Computed maximum shift of a host atom, defect formation energy and outward shift of the neighbours for cadmium vacancies

The maximum shift of a host atom, defect formation energy and outward shift of the neighbours of 16 cadmium vacancies were computed at the PBEsol level with VASP. The table below gives the results.

| crystal | crystal structure | defect | max. shift of a host atom (Å) | defect formation energy (eV) | mean outward shift of neighbours (Å) |
|---|---|---|---|---|---|
| Al4Cd | R-3m | Cd vacancy, cell of 34 atoms | 0.09 | 0.05 | -0.072 |
| Cd5Sn | R32 | Cd vacancy (next to 9 Cd and 3 Sn), cell of 23 atoms | 0.09 | 0.13 | -0.063 |
| Al8Cd2NiPt | P2/m | Cd vacancy (site 2 of 2), cell of 23 atoms | 0.54 | 0.38 | -0.298 |
| Li2CdAu | Heusler | Cd vacancy, cell of 31 atoms | 0.20 | 0.67 | -0.198 |
| CdAg3 | P6_3/mmc | Cd vacancy, cell of 23 atoms | 0.05 | 0.95 | -0.041 |
| Cd3Te2Se | Pm | Cd vacancy (site 6 of 6), cell of 23 atoms | 0.30 | 2.65 | -0.193 |
| CdS | zinc blende | Cd vacancy, cell of 31 atoms | 0.14 | 2.81 | -0.138 |
| ZnCdSe2 | P-4m2 | Cd vacancy, cell of 31 atoms | 0.26 | 3.09 | -0.233 |
| Cd2SeS | P3m1 | Cd vacancy (next to 1 S and 3 Se), cell of 35 atoms | 0.28 | 3.33 | -0.249 |
| Cd2HgS3 | P3m1 | Cd vacancy (site 2 of 2), cell of 23 atoms | 0.20 | 3.70 | -0.124 |
| ZnCd3S4 | P3m1 | Cd vacancy (site 1 of 3), cell of 31 atoms | 0.15 | 3.85 | -0.128 |
| Cd3Se2S | P3m1 | Cd vacancy (site 3 of 6), cell of 35 atoms | 0.13 | 3.89 | -0.022 |
| Cd3HgS4 | P3m1 | Cd vacancy (site 2 of 3), cell of 31 atoms | 0.17 | 3.89 | -0.105 |
| ZnCd6S7 | Cm | Cd vacancy (site 4 of 6), cell of 27 atoms | 0.21 | 3.94 | -0.124 |
| CdTiO3 | Imma | Cd vacancy, cell of 39 atoms | 0.13 | 4.45 | 0.119 |
| AlInCdO4 | Cm | Cd vacancy, −1.6% biaxial strain in the (11-20) plane, cell of 27 atoms | 0.10 | 4.84 | -0.013 |

Of all entries, the Cd vacancy in Al8Cd2NiPt gave the largest maximum shift of a host atom (0.54 Å) and the Cd vacancy in CdAg3 the smallest (0.05 Å). Where the outward shift of the neighbours was larger, the maximum shift of a host atom was usually smaller. Against this, the Cd vacancy in Cd3Se2S had a larger outward shift of the neighbours than the Cd vacancy in Al4Cd (-0.022 Å and -0.072 Å), while its maximum shift of a host atom was larger (0.13 Å and 0.09 Å).

All defects were treated as neutral. Defect energies were computed for atoms exchanged with the pure elements.